## Net spin moment per atom and density of states near the Fermi level of films that contain copper

Calculated values (RPBE, VASP 6.6.1) of the net spin moment per atom and density of states near the Fermi level for 6 films that contain copper follow. Before these calculations, each structure was relaxed with PBEsol.

| crystal | crystal structure | film | net moment per atom (μB) | DOS within 0.2 eV of the Fermi level (states/eV per atom) |
|---|---|---|---|---|
| CoCu(11-20) | WC type | 6.1 Å | 0.844 | 1.047 |
| NiCu(10-10) | R-3m | 5.7 Å | 0.171 | 1.036 |
| Co2Cu2Ag(001) | C2/m | 4.3 Å | 0.794 | 0.853 |
| CoCu2(110) | I4/mmm | 8.7 Å | 0.556 | 0.802 |
| CoCu3(110) | P4/mmm | 7.0 Å | 0.426 | 0.655 |
| Mn2FeCuPd2Si2(110) | – | 8 Å, Cu at the surface | 1.148 | 0.477 |

Net spin moment per atom does not follow density of states near the Fermi level in any clear way across these crystals. The density of states near the Fermi level hardly separates CoCu(11-20) (1.047 states/eV per atom) from NiCu(10-10) (1.036 states/eV per atom). Their net spin moment per atom does: 0.844 μB against 0.171 μB.